Each row is one of 7 films with (100) faces, with its mean nearest-neighbour distance and surface energy as calculated with MACE-MPA-0 in MACE 0.3.16.

```
crystal	crystal structure	film	mean nearest-neighbour distance (Å)	surface energy (J/m²)
CuBiTeO(100)	P4/nmm	4.0 Å	2.30	0.211
AlIn2SbP2(100)	Imm2	10.5 Å	2.51	0.498
La2AlPtSi2(100)	Imm2	4.3 Å	2.64	1.028
Ni2Ge(100)	Pnma	10.3 Å	2.38	1.283
HfTiN(100)	Cmmm	3.5 Å	2.09	1.913
VWSi4(100)	C2/m	3.9 Å	2.48	2.113
MnCoSi(100)	Pnma	11.2 Å	2.32	2.268
```

Nothing in the table has a mean nearest-neighbour distance above that of La2AlPtSi2(100), 2.64 Å, or below that of HfTiN(100), 2.09 Å. Sorting these crystals by mean nearest-neighbour distance tells us nothing clear about their surface energy.